This table holds calculated values of the effective electron mass and mean nearest-neighbour distance for 12 crystals that contain gallium, obtained with LDA in SIESTA 5.4.2.

| crystal | electron mass (mₑ) | mean nearest-neighbour distance (Å) |
|---|---|---|
| AlGaSbAs (Cm) | 0.039 | 2.4992 |
| AlGa4Sb2As2P (Cm) | 0.048 | 2.4441 |
| AlGaIn2As2P2 (Pm) | 0.058 | 2.4335 |
| Ga3In2N5 (R3m) | 0.080 | 1.9678 |
| AlGaSbP (Pm) | 0.092 | 2.4531 |
| Ga4TeSe2S (P3m1) | 0.097 | 2.4432 |
| ZnGa4CdO8 (F-43m) | 0.228 | 1.9881 |
| ZnAlGa3CdO8 (R3m) | 0.254 | 1.9509 |
| LiGaNCl (R3m) | 0.262 | 2.1329 |
| Al2GaInO6 (Cm) | 0.301 | 1.8388 |
| ZnAl3GaCdO8 (R3m) | 0.310 | 1.9288 |
| Ga2PbO4 (Ama2) | 1.091 | 1.9072 |

AlGaSbAs has the largest mean nearest-neighbour distance in the table, 2.4992 Å, and Al2GaInO6 has the smallest, 1.8388 Å. Crystals with a larger mean nearest-neighbour distance tend to have a smaller effective electron mass, though the relation is not strict.

The tendency does not hold for AlGaSbP and AlGaIn2As2P2. With 2.4531 Å against 2.4335 Å, AlGaSbP has the larger mean nearest-neighbour distance, yet its effective electron mass is larger: 0.092 mₑ against 0.058 mₑ. The same happens for Ga4TeSe2S and Ga3In2N5. Here Ga4TeSe2S has the larger mean nearest-neighbour distance of the two, 2.4432 Å against 1.9678 Å for Ga3In2N5, and yet its effective electron mass is larger, at 0.097 mₑ compared with 0.080 mₑ. Not every crystal here is known to exist outside of calculations, and this kind of calculation cannot settle whether it can be made.